For 11 crystals with the rock-salt structure, GPAW calculations at the PBE level give the densities of states near the Fermi level shown below. Structures were relaxed beforehand with PBEsol. The mean atomic mass is not a calculated result. It follows from the formula.

```
crystal,mean atomic mass (u),DOS within 0.2 eV of the Fermi level (states/eV per atom)
InTe,121.2,0.46
YSb,105.3,0.14
TaN,97.5,0.41
HfN,96.2,0.30
HfC,95.3,0.14
YP,59.9,0.11
ZrN,52.6,0.33
AlAs,51.0,0.40
ScS,38.5,0.51
TiN,30.9,0.41
ScN,29.5,0.03
```

- The density of states near the Fermi level is highest for ScS, at 0.51 states/eV per atom, and lowest for ScN, at 0.03 states/eV per atom.
- Here density of states near the Fermi level says little about mean atomic mass.
- Replacing one element by its heavier group neighbours lowers the density of states near the Fermi level each time: TiN 0.41 states/eV per atom, ZrN 0.33 states/eV per atom, HfN 0.30 states/eV per atom.